The table below lists the volume per atom and density of 10 crystals that contain rhodium. All values were calculated with PET-MAD-S 1.6 in UPET.

| crystal | structure | volume per atom (Å³) | density (g/cm³) |
|---|---|---|---|
| Li4RhH4 | I4/m | 8.729 | 2.8 |
| Al2Rh | P4/mmm | 16.599 | 5.2 |
| LaRhSi3 | I4mm | 17.838 | 6.1 |
| CaZrIn10Rh2 | Pmmm | 22.325 | 7.9 |
| ThRhSi3 | I4mm | 17.355 | 8.0 |
| Al2RhRu | P2/m | 13.258 | 8.1 |
| Zr2Rh2BiSb | R3m | 21.331 | 9.3 |
| ThRh2Si2 | I4/mmm | 16.892 | 9.7 |
| TiV3Rh12 | Im-3m | 13.543 | 11.0 |
| PtRh | P-3m1 | 14.709 | 16.8 |

Of all the crystals in the table, CaZrIn10Rh2 has the largest volume per atom, 22.325 Å³, and Li4RhH4 has the smallest, 8.729 Å³. In this table, the density and the volume per atom are not related in any clear way. Density is the mean atomic mass divided by the volume per atom. With the mass in u and the volume in Å³, multiplying by 1.6605 gives the density in g/cm³.